## Results for nickel-doped crystals that contain selenium: change in volume per atom and distance to the site's neighbours

All values in the table come from rVV10 calculations in the unnamed code, and they cover the change in volume per atom and distance to the site's neighbours of 6 nickel-doped crystals that contain selenium.

```
crystal,crystal structure,defect,change in volume (%),mean distance to neighbours (Å)
TaMnTe2Se2,P-6m2,"Ni-doped, cell of 24 atoms",-0.71,2.65
HfSe2,CdI2 type,"Ni-doped, cell of 54 atoms",-1.05,2.53
MoSe2,P6_3/mmc,"Ni-doped, cell of 24 atoms",0.25,2.51
InSe,R3m,"Ni-doped, cell of 28 atoms",-2.06,2.42
HgSe,P3_221,"Ni-doped, cell of 24 atoms",-3.96,2.39
GaSe,P6_3/mmc,"Ni-doped, cell of 32 atoms",-1.18,2.35
```

There is a tendency for a larger change in volume per atom to come with a larger distance to the site's neighbours. Compare Ni-doped MoSe2 with Ni-doped TaMnTe2Se2. The change in volume per atom of Ni-doped MoSe2 is larger (0.25 % against -0.71 %), and still its distance to the site's neighbours of 2.51 Å is smaller than that of Ni-doped TaMnTe2Se2, which is 2.65 Å. Of all the crystals here, Ni-doped TaMnTe2Se2 has the largest distance to the site's neighbours (2.65 Å) and Ni-doped GaSe the smallest (2.35 Å).